# Crystals of space group I4mm that contain germanium: density, mean nearest-neighbour distance and formation energy

For 15 crystals of space group I4mm that contain germanium, the table gives density, mean nearest-neighbour distance and formation energy. The values come from PBE calculations that I run in VASP. The mean atomic mass is not a calculated result. It follows from the formula alone.

| crystal | density (g/cm³) | mean nearest-neighbour distance (Å) | mean atomic mass (u) | formation energy (eV/atom) |
|---|---|---|---|---|
| Ir4SiGe3 | 13.9 | 2.516 | 126.9 | -0.1393 |
| Pt4SiGe3 | 13.3 | 2.512 | 128.3 | -0.4288 |
| NiWGe | 12.4 | 2.602 | 105.1 | 0.1544 |
| VWGe | 11.5 | 2.670 | 102.5 | -0.0185 |
| NbW4Si9Ge | 9.1 | 2.629 | 76.9 | -0.3174 |
| Pd4SiGe3 | 8.9 | 2.559 | 84.0 | -0.4104 |
| LuCo2SiGe | 8.8 | 2.416 | 78.7 | -0.7007 |
| CeCo2GeSn | 8.1 | 2.522 | 89.9 | -0.4102 |
| Ni4SiGe3 | 7.7 | 2.372 | 60.1 | -0.2558 |
| MoSiGe | 7.5 | 2.637 | 65.6 | -0.2862 |
| VMo2Si5Ge | 6.2 | 2.600 | 50.7 | -0.4068 |
| Ge4PbTe3Se2 | 6.0 | 2.778 | 103.8 | -0.1508 |
| BaNi2SiGe | 5.8 | 2.542 | 71.1 | -0.4752 |
| LaYGeO4 | 5.6 | 2.145 | 52.1 | -2.6198 |
| ZrTiGe2O6 | 4.5 | 1.961 | 38.0 | -2.2346 |

The density and the mean atomic mass mostly go together. A higher density usually comes with a higher mean atomic mass. NbW4Si9Ge and Ge4PbTe3Se2 go against this: NbW4Si9Ge has the higher density (9.1 g/cm³ against 6.0 g/cm³), yet its mean atomic mass is lower, 76.9 u against 103.8 u. The atoms of Ge4PbTe3Se2 are heavier, yet it is less dense than NbW4Si9Ge. The reason is that they take up more room, 28.5 Å³ per atom against 14.1 Å³, and density is the mean atomic mass divided by the volume per atom.

This kind of calculation leaves open whether each of these crystals can be made, and a few of them exist only on paper.